Listed are 14 crystals of two elements together with their formation energy and density. The numbers come from calculations with MS1, run in VASP 6.6.1.

```
crystal  structure  formation energy (eV/atom)  density (g/cm³)
TiAl5         R-3c                      −0.222              3.1
TiAl        P4/mmm                      −0.432              3.8
AlMo          Cmmm                      −0.144              6.7
ZrAs      P6_3/mmc                      −1.224              6.8
CoNi        P4/mmm                      −0.070              9.3
NiMo          Pmma                       0.013             10.0
NaN3          R-3m                      −0.038              1.8
Pd3Ge       I4/mcm                      −0.497             11.2
Y2O3         P-3m1                      −3.705              5.5
MgS      NiAs type                      −1.534              2.6
MoP        WC type                      −0.554              7.3
LiN3          R-3m                      −0.060              1.8
Bi2O3        P-3m1                      −1.065             10.0
PbO2        rutile                      −0.832              9.1
```

There is no clear trend linking the density to the formation energy in this set.